We calculated effective electron mass and mean nearest-neighbour distance for 9 crystals that contain oxygen. The runs used PBEsol in the unnamed code. Results are in the table. The mean atomic mass is not a calculated result. It follows from the formula. Some of these crystals exist only on paper. Calculations like these do not show which ones can be made.

```
crystal            electron mass (mₑ)  mean nearest-neighbour distance (Å)  mean atomic mass (u)
MnCd2SiO6 (Fm-3m)                 0.2                                1.946                  40.4
SiGeSn2O8 (C2/m)                  0.2                                1.875                  38.8
SrSc2SnO6 (R32)                   0.4                                2.030                  39.2
SnCO4 (P2)                        0.4                                1.528                  32.5
Y3AlO6 (R3)                       0.5                                2.031                  39.0
Si4GeSnO12 (C2)                   0.7                                1.650                  27.5
ZrSi2SnO8 (P3m1)                  1.3                                1.736                  32.8
MgMoO4 (I4_1/a)                   1.5                                1.858                  30.7
TiSiO4 (P2_1/c)                   1.5                                1.800                  23.3
```

Compare SnCO4 and ZrSi2SnO8. Mean atomic mass: 32.5 u and 32.8 u, almost equal. Effective electron mass: 0.4 mₑ and 1.3 mₑ, clearly apart. In most cases, a higher mean atomic mass goes with a smaller effective electron mass. SrSc2SnO6 and SiGeSn2O8 do not fit. With 39.2 u against 38.8 u, SrSc2SnO6 has the higher mean atomic mass. Its effective electron mass, 0.4 mₑ, is nonetheless larger than that of SiGeSn2O8, 0.2 mₑ.